This table gives maximum atomic spin moment and band gap for 7 crystals that contain bromine. None of these values are measured. They come from PBE calculations carried out in VASP 6.6.1. The mean atomic mass in the table is not a result of the calculations. It follows directly from the formula. These results do not establish that every crystal listed can be made. Some exist only as computed structures.

```
crystal	structure	mean atomic mass (u)	max. spin moment of an atom (μB)	band gap (eV)
Na3GdBr6	R3	71	6.8	2.2
K2RuBr3Cl3	R3m	58	1.4	0.0
RbMnBr3	P6_3/mmc	76	4.4	1.2
CoNiPBr	P3m1	57	1.9	0.0
MnPBr	Pca2_1	55	1.2	0.0
CrCuAsBr	R3m	68	3.1	0.5
Mn2BiBr	P-6m2	100	4.0	0.4
```

Crystals with a larger band gap mostly have a larger maximum atomic spin moment as well, though this is a tendency and not a strict rule. The trend does not hold for CrCuAsBr and Mn2BiBr. The band gap is 0.5 eV for CrCuAsBr and 0.4 eV for Mn2BiBr, while the maximum atomic spin moment is 3.1 μB and 4.0 μB respectively, so the maximum atomic spin moment of CrCuAsBr is smaller.